For 20 crystals that contain oxygen, the minimum direct gaps were computed at the B3LYP level with VASP 6.6.1. The results are collected in the table. The crystal structures were relaxed beforehand with PBEsol. The mean atomic mass given in the table is derived from the formula, not from the calculations.

| crystal | minimum direct gap (eV) | mean atomic mass (u) |
|---|---|---|
| Sc2AlGaO6 (Cm) | 4.945 | 28 |
| Ba2TiSnO6 (P4/mmm) | 4.686 | 54 |
| La2LuYO6 (P3m1) | 5.540 | 64 |
| ZrTiPb2O6 (Imm2) | 4.555 | 65 |
| Sb2O3 (Pccn) | 3.423 | 58 |
| ZnSnO3 (Pnma) | 3.363 | 46 |
| TiO2 (P4_2/nmc) | 4.273 | 27 |
| GaHO2 (Pmn2_1) | 5.567 | 26 |
| TiSiO4 (F-43m) | 6.318 | 23 |
| GaInCu2O4 (P-3m1) | 3.338 | 47 |
| HfO2 (I4_1/amd) | 6.682 | 70 |
| Sc2AlGaO6 (R3) | 6.950 | 28 |
| ScHO2 (Pmn2_1) | 6.597 | 19 |
| AgTcO4 (I4_1/a) | 3.018 | 45 |
| Sr2TiSnO6 (P4/mmm) | 4.888 | 44 |
| SnSiO4 (F-43m) | 5.032 | 35 |
| InGaZnO4 (R3m) | 3.277 | 45 |
| Mg2ZnO3 (P-3m1) | 5.485 | 27 |
| TiO2 (Pnma) | 5.150 | 27 |
| ZrHf3O8 (P-42m) | 6.477 | 63 |

Among the crystals listed, Sc2AlGaO6 (R3) has the largest minimum direct gap, at 6.950 eV, and AgTcO4 the smallest, at 3.018 eV. The minimum direct gap and the mean atomic mass do not appear to be related in any clear way here. A mean minimum direct gap of 6.164 eV is found for the 3 crystals that contain scandium, compared with 4.769 eV for the remainder. Although HfO2 and ScHO2 have almost equal minimum direct gaps, 6.682 eV and 6.597 eV, their mean atomic masses are clearly different, at 70 u and 19 u.